# The electron–phonon coupling constant and elastic constant C44 of crystals that contain lutetium as calculated

Using the unnamed code with PBEsol, the electron–phonon coupling constant and elastic constant C44 were calculated for 13 crystals that contain lutetium, and the table below presents them side by side.

| crystal | structure | electron–phonon coupling λ | C44 (GPa) |
|---|---|---|---|
| LuAu | CsCl type | 0.450 | 47.74 |
| LiLu | CsCl type | 0.317 | 32.39 |
| LuAg | CsCl type | 0.282 | 45.97 |
| LuAl2 | cubic Laves | 0.378 | 63.76 |
| LuZrN2 | R-3m | 0.436 | 182.92 |
| LuAl3 | Cu3Au type | 0.251 | 72.70 |
| LuB2 | P6/mmm | 0.356 | 190.86 |
| LuAu2 | I4/mmm | 0.173 | 50.80 |
| LuNi2 | cubic Laves | 0.184 | 76.38 |
| Lu3Sb2S | P-3m1 | 0.334 | 70.15 |
| LuIn3 | Cu3Au type | 0.462 | 30.18 |
| LuH2 | fluorite | 0.271 | 81.89 |
| Lu3MgO | Pm-3m | 0.312 | 61.04 |

The electron–phonon coupling constant ranges from 0.173 for LuAu2 up to 0.462 for LuIn3, so these two crystals mark the smallest and the largest electron–phonon coupling constant in the table. No clear trend emerges when the elastic constant C44 is set against the electron–phonon coupling constant for the crystals listed here.